Screening of films that contain silicon: density of states near the Fermi level and work function

The 15 films that contain silicon considered here were each calculated with rev-vdW-DF2, using CP2K, and their density of states near the Fermi level and work function are collected in the table. The geometries were taken from an earlier relaxation with PBE.

```
crystal          crystal structure                    film  DOS within 0.2 eV of the Fermi level (states/eV per atom)  work function (eV)
Si5Ge3C2(100)                I-4m2                   7.1 Å                                                       0.22               4.758
TaSiC2(11-20)                  R3m                   8.0 Å                                                       0.24               4.377
ZnIr2Si2(0001)               P-3m1                  11.0 Å                                                       0.31               5.239
Si3SnC2(11-20)                P3m1                   3.5 Å                                                       0.40               4.466
MoSiC2(11-20)               P6_3mc                   6.2 Å                                                       0.42               4.941
TiSi2(110)                    Cmcm                  10.3 Å                                                       0.46               3.681
ZrTiSi2Ge2(110)               F222                  11.0 Å                                                       0.50               4.088
TiWSi4(110)                   F222                   8.2 Å                                                       0.52               4.543
TiTaMo2Si4(100)                  –  8 Å, Ta at the surface                                                       0.60               4.726
WSiGe(110)                    I4mm                   9.2 Å                                                       0.61               4.661
LaRuSi3(100)                  I4mm                   4.3 Å                                                       0.63               4.335
YPt2Si2(100)                P4/nmm                   6.3 Å                                                       0.71               4.612
TiNbSi4(110)                  F222                   4.2 Å                                                       0.75               4.388
TiTaSi2(11-20)                R-3m                   7.2 Å                                                       0.80               4.777
VSi2(0001)                  P6_222                   8.5 Å                                                       0.99               4.405
```

Taken across the table, work function and density of states near the Fermi level vary without any evident pattern between them. For Si5Ge3C2(100) the work function is 4.758 eV, for TiTaSi2(11-20) it is 4.777 eV, practically the same. Their density of states near the Fermi level, however, is 0.22 states/eV per atom and 0.80 states/eV per atom respectively.